## Table of density and mean nearest-neighbour distance for crystals that contain nitrogen

Using VASP, the density and mean nearest-neighbour distance of the 11 crystals that contain nitrogen collected in this table were computed with PBEsol. The column of mean atomic masses is derived from the formulas rather than computed.

| crystal | structure | mean atomic mass (u) | density (g/cm³) | mean nearest-neighbour distance (Å) |
|---|---|---|---|---|
| Zr3Hf3C2N2 | R-3 | 86 | 10.02 | 2.2530 |
| Ga2PN | Ima2 | 46 | 4.94 | 2.0714 |
| Al3B4N7 | R3m | 16 | 3.36 | 1.6181 |
| Mn3N | P-6m2 | 45 | 8.29 | 2.0528 |
| La2ScAlN4 | R3m | 51 | 6.16 | 2.3390 |
| Sc2AlGaN4 | P4mm | 30 | 4.96 | 2.0418 |
| ZnSnN2 | P-6m2 | 53 | 6.88 | 2.0961 |
| Ga5BN6 | R3 | 37 | 5.97 | 1.7842 |
| Zr2HfTi3N6 | Cm | 49 | 7.74 | 2.1543 |
| Ta3CN2 | Cm | 97 | 14.05 | 2.0844 |
| NbNO | I4_1md | 41 | 5.24 | 1.9345 |

In most cases, a higher mean atomic mass goes together with a higher density. This does not hold for Ga2PN compared with Ga5BN6. With a higher mean atomic mass, 46 u versus 37 u, Ga2PN nonetheless has a lower density, 4.94 g/cm³ versus 5.97 g/cm³.

Because density equals the mean atomic mass divided by the volume per atom, Ga2PN can be less dense than Ga5BN6 while having heavier atoms. Each atom of Ga2PN occupies 15.488 Å³ against 10.273 Å³, and this accounts for the difference. The tendency is also broken by La2ScAlN4 and Mn3N, since La2ScAlN4, despite its higher mean atomic mass (51 u, compared with 45 u for Mn3N), has a density of 6.16 g/cm³, which is lower than the 8.29 g/cm³ of Mn3N. Despite its heavier atoms, La2ScAlN4 is less dense than Mn3N. The reason is the larger room each atom of La2ScAlN4 occupies, 13.664 Å³ compared with 8.950 Å³, since density is mean atomic mass over volume per atom. A mean density of 4.83 g/cm³ is found for the 3 entries that contain aluminium, while the remaining entries give 7.89 g/cm³. At the upper end of the range of density lies Ta3CN2 with 14.05 g/cm³, and at the lower end Al3B4N7 with 3.36 g/cm³.